### Values of mean nearest-neighbour distance and band gap for crystals that contain germanium

Calculations with PBEsol+U, performed in VASP, provide the mean nearest-neighbour distance and band gap of the 16 crystals that contain germanium shown below. The mean atomic mass is not a calculated result but follows directly from the chemical formula.

\begin{tabular}{lrrr}
\hline
crystal & mean atomic mass (u) & mean nearest-neighbour distance (Å) & band gap (eV) \\
\hline
CuGeO2 (P4/nmm) & 42.0 & 2.00 & 0.000 \\
Ge2TeS (P4/mmm) & 76.2 & 2.83 & 0.000 \\
MnGeO3 (R3c) & 35.1 & 1.93 & 0.699 \\
GeSn3O8 (P2/m) & 46.4 & 2.00 & 0.821 \\
Cd2GeO4 (I-42d) & 51.6 & 1.90 & 1.041 \\
Zn2SiGeP4 (I-4) & 44.4 & 2.29 & 1.045 \\
MgZnSiGeP4 (I-4) & 39.3 & 2.31 & 1.232 \\
TiGeO4 (Cmmm) & 30.7 & 1.93 & 1.485 \\
Ti3GeO8 (P2/m) & 28.7 & 1.94 & 1.928 \\
GeO2 (Fd-3m) & 34.9 & 1.74 & 2.354 \\
Hf3GeO8 (P2/m) & 61.3 & 2.00 & 2.477 \\
SiGeO4 (Cmmm) & 27.5 & 1.81 & 2.836 \\
ZrHfTiGeO8 (P222) & 43.2 & 1.91 & 3.087 \\
Mg2GeO4 (I-42d) & 26.5 & 1.82 & 3.255 \\
ZrHfGe2O8 (P422) & 45.2 & 1.88 & 3.598 \\
Si3GeO8 (P2/m) & 23.7 & 1.79 & 3.674 \\
\hline
\end{tabular}

At 2.83 Å, Ge2TeS has the largest mean nearest-neighbour distance in the table, and GeO2, at 1.74 Å, has the smallest. There is a general tendency for the mean nearest-neighbour distance to be smaller when the band gap is larger. Against this tendency, the mean nearest-neighbour distance of Hf3GeO8 is larger than that of Cd2GeO4, 2.00 Å as opposed to 1.90 Å, even though Hf3GeO8 has the larger band gap of the two (2.477 eV as opposed to 1.041 eV).